Here we look at 8 crystals of space group C2/m. Their minimum direct gap and effective electron mass were calculated with PBEsol, using VASP 6.6.1, and are given in the table.

| crystal | minimum direct gap (eV) | electron mass (mₑ) |
|---|---|---|
| WPb2O5 | 3.1 | 1.08 |
| Sc4GeO8 | 3.6 | 0.82 |
| Sr2HfTiO6 | 2.7 | 0.72 |
| La3Se4Br | 0.7 | 0.64 |
| Sr3CdF8 | 5.0 | 0.64 |
| ScGaCu2O4 | 1.4 | 0.48 |
| Y2Sc2GaN5 | 1.2 | 0.30 |
| Bi4BrNO4 | 0.5 | 0.26 |

The largest minimum direct gap we found belongs to Sr3CdF8, at 5.0 eV. The smallest belongs to Bi4BrNO4, at 0.5 eV. In general, the minimum direct gap and the effective electron mass go up together, although not in every case. One case that goes against this is Sr3CdF8 compared with WPb2O5. With a minimum direct gap of 5.0 eV against 3.1 eV, Sr3CdF8 has the larger minimum direct gap, but its effective electron mass of 0.64 mₑ is smaller than the 1.08 mₑ of WPb2O5.